In this section we compare 13 crystals that contain magnesium. With PW91 in SIESTA, we calculate their band gap, Young's modulus, density and volume per atom, which the table lists.

| crystal | structure | band gap (eV) | Young's modulus (GPa) | density (g/cm³) | volume per atom (Å³) |
|---|---|---|---|---|---|
| MgO | rock salt | 4.282 | 278.6 | 3.42 | 9.79 |
| MgSiP2 | I-42d | 1.403 | 85.7 | 2.20 | 21.58 |
| MgW2 | cubic Laves | 0.000 | 177.7 | 11.81 | 18.36 |
| MgO | Pm-3n | 2.891 | 83.2 | 2.20 | 15.18 |
| MgGeN2 | R3m | 0.000 | 164.6 | 4.12 | 12.60 |
| MgSiN2 | I-42d | 3.470 | 238.0 | 3.06 | 10.92 |
| MgO | P6_3/mmc | 3.151 | 141.7 | 2.89 | 11.59 |
| MgO | wurtzite | 3.154 | 65.3 | 2.71 | 12.34 |
| Mg3P2 | P-3m1 | 1.252 | 72.3 | 2.23 | 20.11 |
| KMgAs | P4/nmm | 1.149 | 45.0 | 2.77 | 27.60 |
| KMgBi | P4/nmm | 0.402 | 32.2 | 4.37 | 34.52 |
| MgSiAs2 | I-42d | 1.334 | 73.5 | 3.43 | 24.48 |
| Mg2CdSb2 | P-3m1 | 0.000 | 16.2 | 4.84 | 27.74 |

Most crystals follow one pattern here: the larger the volume per atom, the lower the Young's modulus. MgSiP2 does not follow this trend. Its volume per atom is larger than that of MgO (wurtzite) (21.58 Å³ against 12.34 Å³), but its Young's modulus is higher (85.7 GPa against 65.3 GPa).

Likewise, MgW2 does not follow the tendency when we compare it with MgO (P6_3/mmc). Its volume per atom is larger, 18.36 Å³ against 11.59 Å³, but its Young's modulus is higher, 177.7 GPa against 141.7 GPa. Here only one element changes, each time to the one below it in the same group, and the Young's modulus drops every time (MgSiN2 238.0 GPa, MgSiP2 85.7 GPa, MgSiAs2 73.5 GPa).